**Calculated mean nearest-neighbour distance and band gap of crystals that contain iodine**

For 9 crystals that contain iodine, the mean nearest-neighbour distance and band gap were computed with r2SCAN, using the unnamed plane-wave code. The results are given in the table. Unlike the other columns, the mean atomic mass follows from the chemical formula and needs no calculation.

\begin{tabular}{lrrrr}
\hline
crystal & structure & mean nearest-neighbour distance (Å) & band gap (eV) & mean atomic mass (u) \\
\hline
Cs2PbI5Br & I4mm & 3.20 & 0.0 & 131.94 \\
Cs2InAgI6 & Fm-3m & 3.21 & 0.0 & 124.99 \\
Cs2IBr & R-3m & 3.73 & 4.5 & 118.16 \\
PbIF & P4/nmm & 2.83 & 2.4 & 117.70 \\
CsGeI3 & cubic perovskite & 3.21 & 0.6 & 117.25 \\
CaI2 & Pnnm & 3.13 & 4.0 & 97.96 \\
MgHf2IN3 & P4/mmm & 2.27 & 0.0 & 78.60 \\
Ag10P2S8I3Cl & Cm & 2.39 & 1.5 & 75.55 \\
Ag5PS4ICl & Pm & 2.36 & 1.7 & 71.74 \\
\hline
\end{tabular}

Crystals with a larger mean nearest-neighbour distance mostly have a higher mean atomic mass as well, though this is a tendency and not a strict rule. Cs2IBr and Cs2PbI5Br go against this trend. Cs2IBr has the larger mean nearest-neighbour distance of the two (3.73 Å against 3.20 Å), yet its mean atomic mass (118.16 u) is lower than that of Cs2PbI5Br (131.94 u). Cs2IBr has the largest mean nearest-neighbour distance in the table (3.73 Å), and MgHf2IN3 the smallest (2.27 Å).